What follows is a table of mean nearest-neighbour distance, density of states near the Fermi level and work function for 10 films with (010) faces that contain aluminium, computed with PBEsol in VASP 6.6.1.

| crystal | crystal structure | film | mean nearest-neighbour distance (Å) | DOS within 0.2 eV of the Fermi level (states/eV per atom) | work function (eV) |
|---|---|---|---|---|---|
| NbAl2Ru3(010) | Cmmm | 19.1 Å | 2.5989 | 0.452 | 4.7 |
| TiAl2CoNi2(010) | Amm2 | 8.3 Å | 2.4190 | 0.582 | 4.7 |
| AlNi2As(010) | Pmc2_1 | 5.6 Å | 2.3155 | 0.580 | 4.6 |
| GaAlSb2(010) | Cm | 8.3 Å | 2.7142 | 0.422 | 4.6 |
| TiAl5AgW2(010) | Fmm2 | 6.7 Å | 2.6442 | 0.845 | 4.4 |
| TiAl2(010) | – | 12 Å, Al at the surface | 2.7081 | 0.475 | 4.3 |
| AlNi2Pt2Si3(010) | – | 11 Å, Al at the surface | 2.3441 | 0.439 | 4.2 |
| AlCuAg(010) | Imm2 | 6.3 Å | 2.5486 | 0.296 | 4.2 |
| MgAl4(010) | P-1 | 18.8 Å | 2.8023 | 0.406 | 4.1 |
| Zr2ZnAl2Ni(010) | C2/m | 3.8 Å | 2.5750 | 0.986 | 4.1 |

If you sort the crystals by work function, the mean nearest-neighbour distance jumps around without any clear trend.